The elastic constant C12 and c-axis product of resistivity and mean free path were calculated for 12 crystals of space group R3m. The method is PBEsol. The program is the unnamed code.

```
crystal	C12 (GPa)	c-axis product of resistivity and mean free path (×10⁻¹⁶ Ω m²)
VWCS	90.66	7.0
NbSiC2	116.62	12.3
TaNbMoC2	146.30	7.4
BaZn2Ni	54.39	20.1
TaGeC2	108.11	12.0
HfMoC	114.37	12.1
Nb3CN	148.75	9.5
WMoGe	139.66	17.3
TiNbN2	176.95	11.3
NbWC	145.06	8.2
WGeC2	123.89	20.3
TaMoCN	258.43	34.6
```

- The largest value of the elastic constant C12 is 258.43 GPa, for TaMoCN. The smallest is 54.39 GPa, for BaZn2Ni.
- There is no clear link between the elastic constant C12 and the c-axis product of resistivity and mean free path here.
- Mean elastic constant C12 of the 3 crystals that contain nitrogen: 194.71 GPa. Mean elastic constant C12 of the others: 115.45 GPa.